# Outward shift of the neighbours, maximum shift of a host atom and maximum gap near the Fermi level of point defects in crystals that contain sulfur

The outward shift of the neighbours, maximum shift of a host atom and maximum gap near the Fermi level below are computed values. We got them with PBEsol in VASP 6.6.1, for 12 point defects in crystals that contain sulfur.

| crystal | crystal structure | defect | mean outward shift of neighbours (Å) | max. shift of a host atom (Å) | max. gap near the Fermi level (eV) |
|---|---|---|---|---|---|
| Mg3ZnS4 | Cmmm | S vacancy (next to 4 Mg and 2 Zn), cell of 31 atoms | -0.2 | 0.752 | 1.108 |
| Cd2SeS | P3m1 | Se-on-S antisite, cell of 36 atoms | 0.1 | 0.100 | 0.666 |
| KPt2S3 | R-3m | K vacancy, cell of 23 atoms | 0.0 | 0.062 | 1.177 |
| Zn2SeS | P-4m2 | Se-on-S antisite, −0.8% biaxial strain in the (001) plane, cell of 32 atoms | 0.1 | 0.091 | 1.549 |
| Zn2CdHgS4 | R3m | Hg vacancy, cell of 31 atoms | -0.2 | 0.259 | 1.079 |
| ZnCd6S7 | R3 | S vacancy (site 3 of 3), cell of 27 atoms | -0.2 | 0.560 | 1.758 |
| Cd3HgSeS3 | P3m1 | S-on-Hg antisite, cell of 32 atoms | 0.1 | 1.652 | 0.548 |
| CrCuS2 | R3m | S-on-Cu antisite, +3% biaxial strain in the (0001) plane, cell of 28 atoms | 0.1 | 0.479 | 0.203 |
| Bi2SO2 | P-3m1 | Bi vacancy, cell of 29 atoms | 0.3 | 0.410 | 1.911 |
| Bi3SbTe4SeS | – | Sb-on-Bi antisite (next to 1 Se and 5 Te), sheet, cell of 20 atoms | -0.1 | 0.079 | 0.753 |
| Zn3SeS2 | P3m1 | S vacancy (site 1 of 4), cell of 35 atoms | -0.2 | 0.521 | 1.462 |
| CdBiS2Br | C2/m | S vacancy (4-fold site), cell of 29 atoms | -0.1 | 0.327 | 0.986 |

In this set of crystals, the outward shift of the neighbours and the maximum gap near the Fermi level don't show a clear connection. Mean maximum gap near the Fermi level: 1.391 eV for the 5 crystals that contain zinc, 0.892 eV for the others.